### Survey of densities of states near the Fermi level across crystals that contain tin

Listed below are the densities of states near the Fermi level of 20 crystals that contain tin, as obtained from calculations at the r2SCAN+rVV10 level with VASP 6.6.1. The crystal structures used in these calculations had previously been relaxed with rev-vdW-DF2. Unlike the other columns, the mean atomic mass is not a result of the calculations but is obtained from the formula of each crystal. Calculations of this type leave open whether all of these crystals can be made. Several of them exist only on paper.

\begin{tabular}{lrr}
\hline
crystal & mean atomic mass (u) & DOS within 0.2 eV of the Fermi level (states/eV per atom) \\
\hline
Ge2SnPb2C (P3m1) & 115.06 & 0.390 \\
MoSnTe4 (P2/m) & 120.84 & 0.587 \\
MoSnTe3S (P3m1) & 104.92 & 0.374 \\
Hg2SnTe2Se (P3m1) & 142.34 & 0.244 \\
MoSn2Te6 (C2/m) & 122.11 & 0.579 \\
MnSnS3 (R3m) & 53.97 & 0.273 \\
GeSn2C2 (Imm2) & 66.81 & 0.327 \\
Sn2Te2C (I4/mmm) & 100.93 & 0.351 \\
ReSnSe4 (P2/m) & 103.47 & 0.428 \\
WSnSe4 (P2/m) & 103.07 & 0.321 \\
MoSn2Se6 (C2/m) & 89.69 & 0.282 \\
PtWSnS6 (P3m1) & 76.67 & 0.159 \\
Hg3SnS4 (P4/mmm) & 106.09 & 0.237 \\
Si3Ge2Sn2C3 (P3m1) & 50.30 & 0.141 \\
PtWSnTe6 (P3m1) & 140.36 & 0.560 \\
ReSnTe4 (P-6m2) & 135.89 & 0.624 \\
Si3SnPbC3 (R3m) & 55.77 & 0.188 \\
LiSn2C4 (Amm2) & 41.77 & 0.242 \\
WSnTe4 (P2/m) & 135.49 & 0.463 \\
Si5SnC4 (R3m) & 30.72 & 0.179 \\
\hline
\end{tabular}

With a density of states near the Fermi level of 0.624 states/eV per atom, ReSnTe4 stands at the top of the set. Si3Ge2Sn2C3 stands at the bottom, with 0.141 states/eV per atom. In the majority of cases, the crystals of higher density of states near the Fermi level are also those of higher mean atomic mass. An exception is ReSnSe4. Its density of states near the Fermi level (0.428 states/eV per atom) is higher than that of Hg2SnTe2Se (0.244 states/eV per atom), yet its mean atomic mass, 103.47 u, is lower than the 142.34 u of Hg2SnTe2Se. A further exception concerns GeSn2C2 and Hg3SnS4: GeSn2C2 has the higher density of states near the Fermi level (0.327 states/eV per atom against 0.237 states/eV per atom), yet its mean atomic mass is lower than that of Hg3SnS4 (66.81 u against 106.09 u). A comparison of Hg2SnTe2Se and LiSn2C4 shows that a nearly equal density of states near the Fermi level (0.244 states/eV per atom, 0.242 states/eV per atom) can go with a clearly different mean atomic mass (142.34 u, 41.77 u). Of the crystals in the table, 3 contain silicon. Their density of states near the Fermi level averages 0.169 states/eV per atom, against 0.379 states/eV per atom for the others.